## Calculated density of states near the Fermi level and volume per atom of crystals of four elements

Calculated values of density of states near the Fermi level and volume per atom are given below for 9 crystals of four elements. All calculations used rev-vdW-DF2 and were run in VASP.

| crystal | DOS within 0.2 eV of the Fermi level (states/eV per atom) | volume per atom (Å³) |
|---|---|---|
| ZnSnTeSe (R3m) | 0.09 | 27.72 |
| TaSnPbC (R3m) | 0.60 | 21.50 |
| MoSnSe2S2 (Cm) | 0.36 | 21.74 |
| Cu2SiSnO4 (Cm) | 0.45 | 15.25 |
| VMoTeSe3 (P3m1) | 0.33 | 21.36 |
| GaBSbAs (R3m) | 0.38 | 20.33 |
| ZrNbVS6 (P3m1) | 0.45 | 19.41 |
| Cu2HgPbTe4 (I-42m) | 0.32 | 31.42 |
| ZnWPb2O5 (P3m1) | 0.47 | 15.30 |

- There is a general tendency for the density of states near the Fermi level to be lower where the volume per atom is larger.
- This does not hold for every pair. TaSnPbC has the larger volume per atom (21.50 Å³ against 15.25 Å³ for Cu2SiSnO4), yet its density of states near the Fermi level is higher: 0.60 states/eV per atom against 0.45 states/eV per atom.
- Averaged over the 3 crystals that contain tellurium, the density of states near the Fermi level is 0.25 states/eV per atom. For the others the mean is 0.45 states/eV per atom.

The calculations do not indicate which of these crystals can be made. Some have so far been described only on paper.